The substitution energy and change in volume per atom in this table rest on calculations with SevenNet-0 in SevenNet and cover 6 antimony-doped crystals that contain silicon.

```
crystal  crystal structure                      defect  substitution energy (eV)  change in volume (%)
Si                 diamond  Sb-doped, cell of 54 atoms                       0.3                   0.9
Si7Ge                P-43m  Sb-doped, cell of 32 atoms                       0.4                   1.1
SiGe2                 C2/m  Sb-doped, cell of 24 atoms                       0.5                   2.0
Hf3Si2              P4/mbm  Sb-doped, cell of 30 atoms                       1.0                   1.8
UOs2Si2             I4/mmm  Sb-doped, cell of 40 atoms                       1.7                   2.0
SiO2                  C2/c  Sb-doped, cell of 24 atoms                       5.8                   8.1
```

In most pairs of crystals, the one with the larger change in volume per atom also has the higher substitution energy. Compared with Sb-doped Hf3Si2, Sb-doped SiGe2 has a larger change in volume per atom (2.0 % against 1.8 %) and still a substitution energy that is lower (0.5 eV against 1.0 eV).